Computed values of the maximum zone-centre phonon frequency without LO shift, density, lattice parameter a and elastic constant C11 are given for 10 crystals of space group P-4m2 that contain sulfur. We used Stillinger-Weber within LAMMPS.

```
crystal    max. phonon at Γ, no LO shift (cm⁻¹)  density (g/cm³)  a (Å)  C11 (GPa)
Hg6Te5S                                   320.3             8.08   4.49         68
Hg2TeS                                    332.4             8.00   4.32         69
Hg2SeS                                    338.3             8.00   4.22         90
CdHgS2                                    367.8             6.27   4.13        111
Cd6Te5S                                   352.1             5.75   4.49         76
Zn6Te5S                                   403.1             5.48   4.22         99
ZnCd2HgS4                                 438.8             5.46   4.06        123
Cd4TeS3                                   376.8             5.20   4.21         99
Zn2SeS                                    440.7             4.67   3.92        122
CdZnS2                                    449.9             4.53   4.00        137
```

CdZnS2 has the highest maximum zone-centre phonon frequency without LO shift in the table, at 449.9 cm⁻¹. Hg6Te5S has the lowest, at 320.3 cm⁻¹. Crystals with a higher density tend to have a lower maximum zone-centre phonon frequency without LO shift. The trend is not strict. CdHgS2 and Cd6Te5S run against this trend. CdHgS2 has the higher density (6.27 g/cm³ against 5.75 g/cm³). Yet its maximum zone-centre phonon frequency without LO shift is higher (367.8 cm⁻¹ against 352.1 cm⁻¹).